# Crystals that contain hafnium, calculated volume per atom and formation energy

The table lists the volume per atom and formation energy of 11 crystals that contain hafnium, calculated with SevenNet-0 in SevenNet 0.13.0. The mean atomic mass column follows directly from each formula.

| crystal | structure | volume per atom (Å³) | formation energy (eV/atom) | mean atomic mass (u) |
|---|---|---|---|---|
| Zr2HfTi3Al2Ni | Amm2 | 18.28 | −0.302 | 68.6 |
| HfGe | rock salt | 20.02 | −0.594 | 125.6 |
| Hf2Nb2WN5 | Immm | 11.17 | −1.070 | 79.7 |
| HfTaCN | P4/mmm | 11.48 | −1.202 | 96.4 |
| ZrHfNbN3 | Imm2 | 11.75 | −1.506 | 67.4 |
| HfGe3O8 | Pmmm | 10.53 | −2.078 | 43.7 |
| LiHf2BiO6 | R3 | 13.18 | −2.746 | 66.9 |
| CaZrHfPbO6 | F-43m | 14.38 | −2.842 | 61.3 |
| KScHf2O6 | Amm2 | 14.01 | −3.162 | 53.7 |
| Ba2ZrHfO6 | P4/mmm | 15.12 | −3.345 | 64.0 |
| ZrHfO4 | Pban | 11.51 | −3.436 | 55.6 |

On the whole, sorting by formation energy also sorts by mean atomic mass, with some departures. The tendency fails for HfGe3O8 and Ba2ZrHfO6. Although HfGe3O8 has the higher formation energy (−2.078 eV/atom against −3.345 eV/atom), its mean atomic mass is lower (43.7 u against 64.0 u). The 6 crystals that contain oxygen have a mean formation energy of −2.935 eV/atom, the others one of −0.935 eV/atom.